The table below lists substitution energy and distance to the site's neighbours for 20 point defects in crystals that contain tellurium, all calculated with r2SCAN in the unnamed code.

| crystal | crystal structure | defect | substitution energy (eV) | mean distance to neighbours (Å) |
|---|---|---|---|---|
| AlAgTe2 | I-42d | P-doped, cell of 32 atoms | 1.116 | 2.385 |
| Cu2HgSiTe4 | I-42m | Se-doped, cell of 32 atoms | -0.292 | 2.510 |
| HgTe | zinc blende | Cu-doped, cell of 32 atoms | 0.359 | 2.579 |
| SiTe2 | – | Al-doped, sheet, cell of 24 atoms | -0.436 | 2.625 |
| Mg2Zn2Hg3Te7 | Cm | Al-doped, cell of 28 atoms | 0.819 | 2.678 |
| Hg4TeSe3 | P3m1 | Ag-doped, cell of 32 atoms | 0.382 | 2.694 |
| Zn2CdTe3 | P3m1 | Au-doped, cell of 24 atoms | 1.536 | 2.724 |
| ZnTe | wurtzite | Ta-doped, cell of 36 atoms | 3.516 | 2.736 |
| ZnHg2Te3 | C2 | Li-doped, cell of 24 atoms | -0.834 | 2.763 |
| GaAgTe2 | I-42d | In-doped, cell of 32 atoms | -0.085 | 2.802 |
| HgZnTe2 | R3m | Ga-doped, cell of 28 atoms | 1.091 | 2.802 |
| MnCd3Te4 | Pmm2 | Bi-doped, cell of 32 atoms | 2.045 | 2.843 |
| Cd5Te2SeS2 | R3m | Cl-doped, cell of 30 atoms | 0.492 | 2.858 |
| CdTe | P3_121 | Hg-doped, cell of 24 atoms | 0.736 | 2.884 |
| GaInAg2Te4 | I-4 | Sn-doped, cell of 40 atoms | 1.131 | 2.905 |
| MgZn3Te4 | Pmm2 | Sb-doped, cell of 32 atoms | 2.900 | 3.047 |
| Sn3PbTe4 | Cmmm | Cu-doped, cell of 32 atoms | 0.733 | 3.073 |
| Ta5Te2 | – | Nb-doped, sheet, cell of 28 atoms | -0.032 | 3.080 |
| CdPb3Te4 | R-3m | Sb-doped, cell of 32 atoms | 1.301 | 3.115 |
| SrTe | rock salt | Ba-doped, cell of 32 atoms | -0.048 | 3.433 |

- Ba-doped SrTe comes out on top for distance to the site's neighbours with 3.433 Å, while P-doped AlAgTe2 sits at the bottom with 2.385 Å.
- We could not find any clear link between distance to the site's neighbours and substitution energy in these results.
- The distance to the site's neighbours hardly differs between Au-doped Zn2CdTe3 (2.724 Å) and Ta-doped ZnTe (2.736 Å), while the substitution energy clearly does (1.536 eV and 3.516 eV).

The defects are neutral, and their energies are for atoms exchanged with the pure elements.